**Effective electron mass, minimum direct gap and elastic constant C11 of crystals that contain mercury**

PBEsol calculations in the unnamed plane-wave code supplied the effective electron mass, minimum direct gap and elastic constant C11 of the 17 crystals that contain mercury in the following table.

| crystal | electron mass (mₑ) | minimum direct gap (eV) | C11 (GPa) |
|---|---|---|---|
| Na4HgAs2 (R-3m) | 0.168 | 0.695 | 43 |
| MgHgS2 (I-42d) | 0.166 | 1.236 | 70 |
| Li2HgSiSe4 (I-42m) | 0.163 | 1.373 | 55 |
| MgCd2HgS4 (I-42m) | 0.139 | 1.124 | 72 |
| Zn3HgSeS3 (R3m) | 0.106 | 0.979 | 113 |
| Zn3HgSeS3 (P3m1) | 0.104 | 0.792 | 102 |
| Zn2CdHgS4 (R3m) | 0.096 | 0.599 | 99 |
| AlAgHg2S4 (I-42m) | 0.086 | 0.489 | 83 |
| Zn3HgSe2S2 (P3m1) | 0.084 | 0.705 | 99 |
| MgHgTe2 (I-42d) | 0.080 | 0.780 | 48 |
| Mg2CdHgTe4 (P3m1) | 0.068 | 0.567 | 57 |
| MgCd2HgSe4 (I-42m) | 0.067 | 0.605 | 61 |
| Mg2Cd2HgTe5 (R3m) | 0.060 | 0.516 | 61 |
| GaInHgTe4 (I-4) | 0.059 | 0.618 | 44 |
| Zn3HgTe4 (P6_3mc) | 0.056 | 0.662 | 76 |
| MgZnHgTe3 (P3m1) | 0.042 | 0.339 | 66 |
| MgZn2Hg2Te5 (I-4m2) | 0.040 | 0.337 | 70 |

The largest minimum direct gap belongs to Li2HgSiSe4 (1.373 eV) and the smallest to MgZn2Hg2Te5 (0.337 eV). The minimum direct gap and the effective electron mass broadly go together: crystals whose minimum direct gap is larger mostly have a larger effective electron mass. The tendency fails for Zn3HgTe4 relative to AlAgHg2S4: the minimum direct gap is larger for Zn3HgTe4 (0.662 eV, as against 0.489 eV), whereas the effective electron mass is smaller (0.056 mₑ, as against 0.086 mₑ). Similar values of minimum direct gap need not imply similar values of effective electron mass: Na4HgAs2 and Zn3HgSe2S2 have 0.695 eV and 0.705 eV, but 0.168 mₑ and 0.084 mₑ.